The table lists the density of states near the Fermi level, change in volume per atom and distance to the site's neighbours of 13 point defects in crystals that contain silicon, calculated with r2SCAN in the unnamed code.

```
crystal     crystal structure                      defect  DOS within 0.4 eV of the Fermi level (states/eV per atom)  change in volume (%)  mean distance to neighbours (Å)
ThSi                     Pnma  La-doped, cell of 32 atoms                                                       0.67                   0.3                            3.153
Nb3Si                   Pm-3n  Ge-doped, cell of 32 atoms                                                       1.02                   0.4                            2.880
ZrTiSi4                  Amm2  As-doped, cell of 30 atoms                                                       0.29                   0.8                            2.788
TiTaSi4                  Amm2  Sb-doped, cell of 30 atoms                                                       0.42                   3.0                            2.778
WSiGe                    Cmmm                    12.5% Sn                                                       0.16                   2.1                            2.736
HfTi3Si8                 C222  As-doped, cell of 36 atoms                                                       0.32                   0.5                            2.722
Co3Ni2Si10               R-3m                      25% Au                                                       0.23                   3.6                            2.596
NiSi2                fluorite  Rh-doped, cell of 48 atoms                                                       0.23                   0.0                            2.530
CoCuSi2                Pmc2_1                      25% Pt                                                       0.31                   4.3                            2.449
Si9Sn5                    R3m   B-doped, cell of 42 atoms                                                       0.08                  -2.0                            2.228
TaSi5C6                  P3m1   P-doped, cell of 48 atoms                                                       0.15                   2.4                            2.154
MoSiC2                 P6_3mc  Al-doped, cell of 32 atoms                                                       0.41                   0.8                            2.001
Si6GeC5                    Cm                    8.33% Ga                                                       0.04                   0.5                            1.975
```

With 1.02 states/eV per atom, Ge-doped Nb3Si shows the highest density of states near the Fermi level. Si6GeC5 with 8.33% Ga shows the lowest, with 0.04 states/eV per atom. Crystals with a larger distance to the site's neighbours tend to have a higher density of states near the Fermi level as well. The trend does not hold for WSiGe with 12.5% Sn and Al-doped MoSiC2. Although the distance to the site's neighbours of WSiGe with 12.5% Sn is larger (2.736 Å versus 2.001 Å), its density of states near the Fermi level, 0.16 states/eV per atom, is lower than that of Al-doped MoSiC2, 0.41 states/eV per atom.